## Computed maximum shift of a host atom and outward shift of the neighbours of silicon vacancies

The following table covers 9 silicon vacancies. It shows their calculated maximum shift of a host atom and outward shift of the neighbours, obtained with Tersoff in LAMMPS 22 Jul 2025.

| crystal | crystal structure | defect | max. shift of a host atom (Å) | mean outward shift of neighbours (Å) |
|---|---|---|---|---|
| Si3C | P-4m2 | Si vacancy (next to 4 Si), cell of 31 atoms | 0.10 | 0.003 |
| SiGe | Pmm2 | Si vacancy (next to 3 Ge and 1 Si), cell of 31 atoms | 0.22 | 0.164 |
| Si11Ge3 | Cm | Si vacancy (site 10 of 11), cell of 55 atoms | 0.26 | 0.227 |
| SiO2 | Imma | Si vacancy, cell of 35 atoms | 0.50 | 0.148 |
| Si4Ge3 | R3m | Si vacancy (site 6 of 8), cell of 41 atoms | 2.48 | −0.591 |
| Si4Ge | R3m | Si vacancy (site 4 of 8), cell of 29 atoms | 0.25 | 0.148 |
| SiC | zinc blende | Si vacancy, cell of 31 atoms | 0.01 | 0.006 |
| Si3Ge | P3m1 | Si vacancy (site 6 of 12), cell of 47 atoms | 0.29 | 0.260 |
| Si3Ge2 | C2/m | Si vacancy (site 2 of 3), cell of 29 atoms | 2.42 | −0.587 |

The outward shift of the neighbours is largest for the Si vacancy in Si3Ge (0.260 Å) and smallest for the Si vacancy in Si4Ge3 (−0.591 Å). The maximum shift of a host atom and the outward shift of the neighbours show no clear relation in this table.